Work function and density of states near the Fermi level of films with (001) faces

For 8 films with (001) faces, the table gives the work function and density of states near the Fermi level as calculated in VASP 6.6.1 at the PBE+rVV10L level. These calculations start from structures relaxed with PBEsol.

```
crystal       crystal structure                    film  work function (eV)  DOS within 0.2 eV of the Fermi level (states/eV per atom)
ZrSi2(001)                 Cmcm                  11.0 Å                 4.3                                                      0.285
PtMo(001)                  Pmma                  19.7 Å                 5.2                                                      0.798
MoGe2(001)               I4/mmm                   8.2 Å                 4.4                                                      0.696
Li4RhH4(001)               I4/m                   6.1 Å                 3.2                                                      0.173
Co2P(001)                  Pnma                   6.5 Å                 4.9                                                      1.347
TiAlSi(001)                   –  7 Å, Al at the surface                 4.5                                                      0.825
SrRuO3(001)                Pnma                  11.1 Å                 4.5                                                      0.935
Ir(001)                     fcc                   5.8 Å                 5.4                                                      1.185
```

Crystals with a higher density of states near the Fermi level mostly have a larger work function as well. SrRuO3(001) and PtMo(001) go against this tendency. SrRuO3(001) has the higher density of states near the Fermi level (0.935 states/eV per atom against 0.798 states/eV per atom), yet its work function is smaller: 4.5 eV against 5.2 eV. The work function is largest for Ir(001), at 5.4 eV, and smallest for Li4RhH4(001), at 3.2 eV.